**Surface energy and mean nearest-neighbour distance of films with (001) faces that contain oxygen**

Here we present surface energy and mean nearest-neighbour distance for 8 films with (001) faces that contain oxygen, all calculated with MACE-MPA-0 in MACE 0.3.16.

| crystal | crystal structure | film | surface energy (J/m²) | mean nearest-neighbour distance (Å) |
|---|---|---|---|---|
| SnSO(001) | P2_13 | 5.7 Å | 0.3 | 2.175 |
| Mg4Sb2O(001) | I4/mmm | 14.4 Å | 0.4 | 2.400 |
| Ba2IrO4(001) | I4/mmm | 6.6 Å | 0.4 | 2.270 |
| ZnO(001) | rock salt | 10.7 Å | 0.7 | 2.163 |
| CeO2(001) | I4_1/amd | 5.9 Å | 0.7 | 2.226 |
| ZrTiO4(001) | P2/c | 10.2 Å | 0.9 | 1.954 |
| HfTiO4(001) | C2/m | 21.6 Å | 1.6 | 1.940 |
| IrO2(001) | rutile | 7.9 Å | 2.2 | 1.919 |

Among these crystals, IrO2(001) has the highest surface energy (2.2 J/m²) and SnSO(001) the lowest (0.3 J/m²). As a general tendency, the mean nearest-neighbour distance is smaller in crystals whose surface energy is higher. An exception appears for Mg4Sb2O(001) and SnSO(001), where Mg4Sb2O(001) has the higher surface energy (0.4 J/m² against 0.3 J/m²) but a larger mean nearest-neighbour distance (2.400 Å against 2.175 Å).